### Calculated mean nearest-neighbour distance, shear modulus and bulk modulus of crystals that contain aluminium

The table lists mean nearest-neighbour distance, shear modulus and bulk modulus for 18 crystals that contain aluminium. All values were calculated with SevenNet-l3i5 in SevenNet.

| crystal | structure | mean nearest-neighbour distance (Å) | shear modulus (GPa) | bulk modulus (GPa) |
|---|---|---|---|---|
| Al2Mo | Cmmm | 2.6429 | 42.9 | 138.83 |
| Al7GaAu4 | P-43m | 2.6240 | 18.0 | 96.13 |
| LiAlSi | P4/nmm | 2.6423 | 15.8 | 35.35 |
| Al8AsP7 | P3m1 | 2.3843 | 39.6 | 83.43 |
| AlGa2BAs2N2 | Pc | 1.8742 | 27.0 | 73.59 |
| Al4Fe2CoRh | P4/mmm | 2.4947 | 98.2 | 209.23 |
| Al3Ga2Sb2P3 | R3m | 2.4409 | 31.5 | 62.88 |
| AlGaIn2N4 | P3m1 | 1.9962 | 66.7 | 144.93 |
| AlCu6Ge | Pmm2 | 2.5937 | 31.5 | 135.58 |
| TiAl3N4 | P-43m | 1.9278 | 71.4 | 153.18 |
| LuAl3O6 | R3 | 1.9123 | 101.2 | 191.18 |
| TaAlWMo | F-43m | 2.7478 | 44.2 | 237.34 |
| V3Al3N8 | Pm | 1.8224 | 39.0 | 105.67 |
| Zr3Hf3AlGe | R-3 | 2.7775 | 37.9 | 107.58 |
| LaAl2Cu3O6 | C2/m | 1.9180 | 54.4 | 135.86 |
| AlCu2Pt | Cmmm | 2.5841 | 44.9 | 152.06 |
| Sr2TaAlO6 | P4/mcc | 2.1138 | 94.3 | 166.34 |
| Al6As5P | P31m | 2.4381 | 32.2 | 69.40 |

LuAl3O6 has the highest shear modulus in the table, at 101.2 GPa. LiAlSi has the lowest, at 15.8 GPa. A higher shear modulus mostly goes with a higher bulk modulus here. Compare Al8AsP7 (shear modulus 39.6 GPa, bulk modulus 83.43 GPa) with AlCu6Ge (shear modulus 31.5 GPa, bulk modulus 135.58 GPa). Al8AsP7 has the higher shear modulus, yet the lower bulk modulus. Calculations like these leave open whether all of the crystals can be made. Some of them are only known on paper.